The minimum direct gaps shown here were obtained from PBE calculations in CP2K 2026.2 for 7 crystals of space group Pm that contain sulfur. For the geometry, structures that had previously been relaxed with r2SCAN were used. The mean atomic mass followed from the formula and was therefore not one of the calculated results.

| crystal | minimum direct gap (eV) | mean atomic mass (u) |
|---|---|---|
| Pb4Te2SeS | 0.27 | 149 |
| Sn4Te2SeS | 0.80 | 105 |
| Cd4Te2SeS | 0.57 | 102 |
| MgHg3S4 | 0.28 | 94 |
| Mg3Zn2Cd3S8 | 1.87 | 50 |
| Mg3Zn5S8 | 2.53 | 41 |
| Zr3TiS2O6 | 1.75 | 40 |

The largest minimum direct gap in the table was found for Mg3Zn5S8, at 2.53 eV, while the smallest minimum direct gap was that of Pb4Te2SeS, at 0.27 eV. Crystals with a higher mean atomic mass tended to have a smaller minimum direct gap.

An exception to this was Sn4Te2SeS: its mean atomic mass (105 u) was higher than that of MgHg3S4 (94 u), but its minimum direct gap (0.80 eV) was larger than that of MgHg3S4 (0.28 eV). The mean minimum direct gap was 0.55 eV for the 3 crystals that contain selenium and 1.61 eV for the remaining ones.

The calculations did not establish whether all of the crystals can be synthesised, and some of them are known only on paper.